For 11 crystals that contain tin, I calculated the densities of states near the Fermi level with WC, using Quantum ESPRESSO 7.5. The values are collected below. Before these calculations, the structures were relaxed with a different method, r2SCAN. Unlike the other columns, the mean atomic mass is taken from the formula rather than from any calculation.

```
crystal    structure  DOS within 0.2 eV of the Fermi level (states/eV per atom)  mean atomic mass (u)
Au3Sn       P6_3/mmc                                                      0.276                   177
InAu6Sn        Fm-3m                                                      0.333                   177
GeSn3Pb4          P2                                                      0.211                   157
Ge4SnPb4C        R3m                                                      0.216                   125
InPd6Sn        Fm-3m                                                      0.645                   109
Ge4SnPb         P3m1                                                      0.130                   103
Nb3Sn          Pm-3n                                                      1.527                    99
Si3Sn5          P3m1                                                      0.150                    85
Ni4SiSn3          Pm                                                      0.324                    77
Ge4SnC          P3m1                                                      0.166                    70
Si2GeSnC2       Imm2                                                      0.257                    45
```

Ge4SnPb shows the lowest density of states near the Fermi level (0.130 states/eV per atom), and Nb3Sn the highest (1.527 states/eV per atom). I see no clear relation between the density of states near the Fermi level and the mean atomic mass in this table.